**Table of density of states near the Fermi level and work function for films with (110) faces**

For 11 films with (110) faces, the density of states near the Fermi level and work function were computed with rev-vdW-DF2 using CP2K, and the results are collected in the following table. The crystal structures used here had previously been relaxed with PBEsol.

| crystal | crystal structure | film | DOS within 0.2 eV of the Fermi level (states/eV per atom) | work function (eV) |
|---|---|---|---|---|
| Ga4Pt(110) | Ccce | 10.1 Å | 0.4 | 4.299 |
| WSiGe(110) | I4mm | 6.9 Å | 0.6 | 4.580 |
| Ti2ZnPd(110) | P4/mmm | 6.8 Å | 1.6 | 4.518 |
| YRh(110) | CsCl type | 9.6 Å | 0.6 | 3.819 |
| Ti(110) | fcc | 8.6 Å | 1.5 | 3.370 |
| Hf4NbC5(110) | I4/mmm | 4.6 Å | 0.2 | 3.480 |
| CoNiRuGe6(110) | Imm2 | 9.8 Å | 0.6 | 4.529 |
| Ti2FeOs(110) | – | 8 Å, Os at the surface | 0.8 | 5.067 |
| MoSiGe(110) | I4mm | 4.6 Å | 0.7 | 4.531 |
| TiWSi2Ge2(110) | F222 | 4.1 Å | 0.3 | 4.293 |
| CuAu3(110) | P4/mmm | 4.1 Å | 0.4 | 5.519 |

Of the crystals listed, CuAu3(110) has the largest work function, 5.519 eV, and Ti(110) has the smallest work function, 3.370 eV. For the crystals listed here, the work function and the density of states near the Fermi level appear to be unrelated. For Ti2ZnPd(110) and CoNiRuGe6(110), the work functions agree closely (4.518 eV and 4.529 eV), while the density of states near the Fermi level is 1.6 states/eV per atom for the first and 0.6 states/eV per atom for the second.